Values of shear modulus and longitudinal speed of sound calculated for crystals of space group C2/m

The shear modulus and longitudinal speed of sound reported here for 17 crystals of space group C2/m are calculated values. They were obtained with UPET, using PET-OMat-S.

| crystal | shear modulus (GPa) | longitudinal speed of sound (km/s) |
|---|---|---|
| GeBiSbTe4 | 10.2 | 2.53 |
| Na2LiBi3S6 | 22.9 | 3.73 |
| Co2PtIr | 115.9 | 4.63 |
| Na2Cu2WO6 | 38.9 | 4.70 |
| Co2Cu4Ag | 49.0 | 4.75 |
| NbW4 | 112.4 | 5.02 |
| Cr2PbAs2H2O10 | 43.5 | 5.26 |
| AlAuC2N4 | 46.1 | 5.39 |
| Al5Co2Ir3 | 91.5 | 5.54 |
| FeCo3 | 75.5 | 5.63 |
| Fe3Ni5Pt2 | 110.7 | 5.79 |
| HfTiMo2Si4 | 68.5 | 5.93 |
| HfW2Si6 | 127.2 | 6.15 |
| HfTaNb2N4 | 111.6 | 6.16 |
| ScAlSb2O6 | 68.8 | 6.27 |
| WMo3N4 | 216.4 | 7.65 |
| Sc4AlN5 | 143.7 | 9.66 |

With 216.4 GPa, WMo3N4 has the highest shear modulus of all crystals in the table, whereas the shear modulus of GeBiSbTe4 is lowest, at 10.2 GPa. In general, a higher longitudinal speed of sound is accompanied by a higher shear modulus. This trend is not followed by HfTiMo2Si4 and Co2PtIr. For HfTiMo2Si4, the longitudinal speed of sound is 5.93 km/s and the shear modulus is 68.5 GPa, while for Co2PtIr they are 4.63 km/s and 115.9 GPa. Thus the longitudinal speed of sound of HfTiMo2Si4 is higher, but its shear modulus is lower. Among the crystals in the table, 4 contain nitrogen. Their mean shear modulus is 129.4 GPa, while that of the others is 71.9 GPa.